Calculated change in volume per atom and density of states near the Fermi level of point defects in crystals that contain titanium

For 10 point defects in crystals that contain titanium, the change in volume per atom and density of states near the Fermi level given here were obtained from PBE+D3(BJ) calculations carried out with GPAW.

| crystal | crystal structure | defect | change in volume (%) | DOS within 0.4 eV of the Fermi level (states/eV per atom) |
|---|---|---|---|---|
| TiNbSn2S8 | P3m1 | 12.5% As | -0.748 | 0.341 |
| TiSnSe2S2 | P3m1 | 25% P | -2.380 | 0.323 |
| TiPt2Se6 | P-3m1 | As-doped, cell of 36 atoms | -0.468 | 0.321 |
| TiSnSe4 | P2/m | Sb-doped, cell of 24 atoms | 0.129 | 0.341 |
| ZrTiSe2S2 | P-3m1 | As-doped, cell of 24 atoms | -1.338 | 0.357 |
| HfTiTe2Se2 | P3m1 | 25% As | -2.919 | 0.408 |
| HfTi4Se10 | P-3m1 | 3.33% Sb | 0.118 | 0.364 |
| TiPtSe4 | P-3m1 | 25% As | -3.457 | 0.372 |
| ZrTiSe4 | P2/m | 25% Bi, −1.5% biaxial strain in the (100) plane | 7.155 | 0.546 |
| TiS2 | CdI2 type | 16.7% Sc, +3% biaxial strain in the (0001) plane | -0.488 | 0.219 |

At one end of the range stands ZrTiSe4 with 25% Bi, whose density of states near the Fermi level of 0.546 states/eV per atom is the highest in the table, and at the other end TiS2 with 16.7% Sc, with 0.219 states/eV per atom. No evident connection between the density of states near the Fermi level and the change in volume per atom emerges from these data. A mean density of states near the Fermi level of 0.310 states/eV per atom is found for the 4 crystals that contain sulfur, against 0.392 states/eV per atom for all other entries.